## Results for films with (001) faces: mean nearest-neighbour distance and work function

We computed mean nearest-neighbour distance and work function with PBEsol in VASP 6.6.1 for 9 films with (001) faces, and the table gives the results.

```
crystal	crystal structure	film	mean nearest-neighbour distance (Å)	work function (eV)
FeB(001)	Cmcm	5.9 Å	1.92	5.07
NiB(001)	Cmcm	5.9 Å	1.92	5.27
FeCo(001)	Cmme	7.9 Å	2.37	4.93
NbS2(001)	I4_1/amd	11.9 Å	2.39	5.14
Zn2Au3(001)	–	7 Å, Zn at the surface	2.62	4.11
RhSn(001)	P2_13	5.1 Å	2.63	4.46
TaW2Mo(001)	C2/c	9.0 Å	2.68	4.74
Ta(001)	bcc	21.3 Å	2.81	3.91
LuBi(001)	rock salt	18.4 Å	3.04	4.12
```

If you compare crystals two at a time, the one with the larger mean nearest-neighbour distance mostly has the smaller work function. The tendency does not hold for TaW2Mo(001) compared with Zn2Au3(001). Although the mean nearest-neighbour distance of TaW2Mo(001) is larger, at 2.68 Å against 2.62 Å, its work function of 4.74 eV is larger than the 4.11 eV of Zn2Au3(001). Of all entries, NiB(001) has the largest work function, at 5.27 eV, and Ta(001) the smallest, at 3.91 eV.